For 9 crystals that contain iodine I computed the Young's modulus, density and bulk modulus with PET-MAD-S 1.6. The calculations were carried out in UPET 0.3.1, and the table summarizes the results.

| crystal | structure | Young's modulus (GPa) | density (g/cm³) | bulk modulus (GPa) |
|---|---|---|---|---|
| LaSc2S4I | P4/mmm | 23.6 | 3.239 | 50.41 |
| SrTl2PbI6 | C2/m | 17.3 | 5.661 | 15.85 |
| NaCuICl | P4/mmm | 39.4 | 4.315 | 35.37 |
| Ge4Sb2IBr | Cm | 43.3 | 5.520 | 31.56 |
| Na6ICl5 | Cmmm | 36.4 | 2.543 | 25.17 |
| ZnCdAsI | R3m | 32.1 | 5.102 | 28.85 |
| Sr2TlAsI2 | P-6m2 | 28.3 | 5.169 | 25.46 |
| K5ICl4 | P4/mmm | 20.7 | 2.310 | 15.14 |
| Li6MgI8 | Fm-3m | 30.6 | 4.173 | 19.11 |

Of the crystals in the table, SrTl2PbI6 has the highest density, 5.661 g/cm³, and K5ICl4 has the lowest, 2.310 g/cm³. Across this set, the bulk modulus does not follow the density in any clear way. Splitting the table, the 3 crystals that contain chlorine average 3.056 g/cm³ in density, while the others average 4.811 g/cm³.